## Band gaps in crystals of three elements

The values in the following table are the band gaps of 11 crystals of three elements. I obtained them from LMBJ calculations carried out in VASP. The structures used here had been relaxed beforehand with HSE06, not with the method of the calculations themselves. I did not calculate the mean atomic mass: it follows from the formula alone.

| crystal | band gap (eV) | mean atomic mass (u) |
|---|---|---|
| SrWO4 (I4_1/a) | 5.7 | 56 |
| GaB3N4 (P-43m) | 5.0 | 20 |
| GaBN2 (P-4m2) | 4.5 | 27 |
| BaSrO2 (P-3m1) | 4.1 | 64 |
| KTaO3 (cubic perovskite) | 3.7 | 54 |
| SrSnO3 (Imma) | 3.6 | 51 |
| GeSnSe4 (I-4) | 2.3 | 85 |
| In2TeS4 (I4/m) | 2.2 | 69 |
| AlAuS2 (P3m1) | 1.9 | 72 |
| ZnSiAs2 (I-42d) | 1.8 | 61 |
| Ge4Te3Se (Pm) | 0.5 | 94 |

Of the crystals listed, SrWO4 has the largest band gap, 5.7 eV, and Ge4Te3Se the smallest, 0.5 eV. I see a general tendency for the mean atomic mass to be lower in crystals whose band gap is larger.

The mean atomic mass of GeSnSe4 is higher than that of ZnSiAs2 (85 u against 61 u), even though GeSnSe4 has the larger band gap (2.3 eV against 1.8 eV). Among the crystals that contain strontium, 3 in all, the band gap averages 4.5 eV. The remaining crystals average 2.7 eV.